A table of crystals of space group P4/mmm and their band gaps

This table collects 7 crystals of space group P4/mmm together with their band gaps. The values come from calculations with PBE+D3(BJ), run in VASP. The crystal structures themselves come from an earlier relaxation with PBEsol, a separate method. You do not need a calculation for the mean atomic mass: it comes straight from the formula.

| crystal | band gap (eV) | mean atomic mass (u) |
|---|---|---|
| Na2BrCl | 4.64 | 40.3 |
| MgZnO2 | 1.62 | 30.4 |
| CsAgCl2 | 1.56 | 77.9 |
| CsRbPb2Br6 | 1.51 | 111.2 |
| Cs2LiAsI6 | 0.00 | 110.9 |
| CsK3 | 0.00 | 62.6 |
| Rb2AgSbI6 | 0.00 | 116.2 |

As a general tendency, the mean atomic mass is lower where the band gap is larger. Here is one case that does not fit: the band gap is 1.51 eV for CsRbPb2Br6 and 0.00 eV for CsK3, while the mean atomic mass is 111.2 u for CsRbPb2Br6 and 62.6 u for CsK3, so CsRbPb2Br6 has the higher mean atomic mass of the two.

Keep in mind that calculations like these don't tell us whether all of these crystals can actually be made. Some of them exist only on paper.